# Crystals that contain oxygen and their calculated band gap and volume per atom

The table below collects the band gap and volume per atom of 14 crystals that contain oxygen, all of which were calculated at the PBEsol level with GPAW 26.7.0.

```
crystal            structure  band gap (eV)  volume per atom (Å³)
Na2BH4ClO4            P4/nmm          4.662                 10.41
BaSrNb4O12              P2/m          3.610                 14.78
Ba3WO6                   R-3          3.010                 18.27
LaInO3      cubic perovskite          1.912                 13.98
ScAgO2                   R3m          1.859                 12.89
SiSn3O8                 Cmmm          1.246                 10.98
TaBrO2                P4/mmm          1.180                 19.55
VSn3O8                  Immm          0.299                 11.56
Zn2CdO3               Cmc2_1          0.205                 13.04
BaSrCo2O6              P-6m2          0.000                 12.30
HgO              zinc blende          0.000                 17.72
TaFeSn2O6             P4/mmm          0.000                 12.26
LaCuO3      cubic perovskite          0.000                 11.24
SrHfNbPbO6             F-43m          0.000                 13.49
```

Knowing the volume per atom of a crystal in this set says little about its band gap, since the two vary without any evident pattern. The band gaps reported here come from PBEsol, which usually yields values smaller than those measured.